**Comparison of point defects in crystals that contain phosphorus by calculated change in volume per atom and distance to the site's neighbours**

Listed below are the change in volume per atom and distance to the site's neighbours of 17 point defects in crystals that contain phosphorus, as calculated with GFN1-xTB in tblite 0.8.0.

```
crystal      crystal structure                      defect  change in volume (%)  mean distance to neighbours (Å)
Al4AsP3                   Amm2                    6.25% Pb                   2.8                            2.764
In4AsP3                  I-42m  Te-doped, cell of 32 atoms                   2.5                            2.844
In3As2P                   Pmm2  Se-doped, cell of 24 atoms                   2.0                            2.687
Al2Ga2AsP3                Fmm2  Cd-doped, cell of 32 atoms                   1.9                            2.663
GaIn3P4                    R3m  Pb-doped, cell of 32 atoms                   1.3                            2.625
Al2In5AsP6                Imm2  Zn-doped, cell of 28 atoms                   1.2                            2.575
AlGaInP3                  P3m1  Zn-doped, cell of 24 atoms                   1.2                            2.531
AlIn2AsP2                 P3m1  Mg-doped, cell of 24 atoms                   1.0                            2.530
Al3Ga3As4P2               P3m1  Mg-doped, cell of 36 atoms                   0.6                            2.522
In3AsP2                   Pmm2   S-doped, cell of 24 atoms                   0.4                            2.609
AlGa3As3P                   Cm  Zn-doped, cell of 32 atoms                   0.4                            2.543
Al2Ga3As2P3                 Cm  Sn-doped, cell of 30 atoms                   0.3                            2.648
Al2Ga3InP6                P3m1                    11.1% Si                   0.1                            2.282
GaB4P2N3                   R3m  Zn-doped, cell of 40 atoms                  -0.2                            2.010
Al3As2P                  I-4m2  Be-doped, cell of 30 atoms                  -1.9                            2.312
Al8As5P3                    Cm   C-doped, cell of 32 atoms                  -3.0                            2.080
Al5InP6                   P3m1                     16.7% C                  -5.5                            2.227
```

Crystals with a larger change in volume per atom tend to have a larger distance to the site's neighbours as well. An exception to this tendency is provided by Zn-doped AlGaInP3 and Sn-doped Al2Ga3As2P3: Zn-doped AlGaInP3 has the larger change in volume per atom of the two (1.2 % against 0.3 %), yet its distance to the site's neighbours (2.531 Å) is smaller than that of Sn-doped Al2Ga3As2P3 (2.648 Å). Values of the change in volume per atom range from -5.5 % for Al5InP6 with 16.7% C to 2.8 % for Al4AsP3 with 6.25% Pb.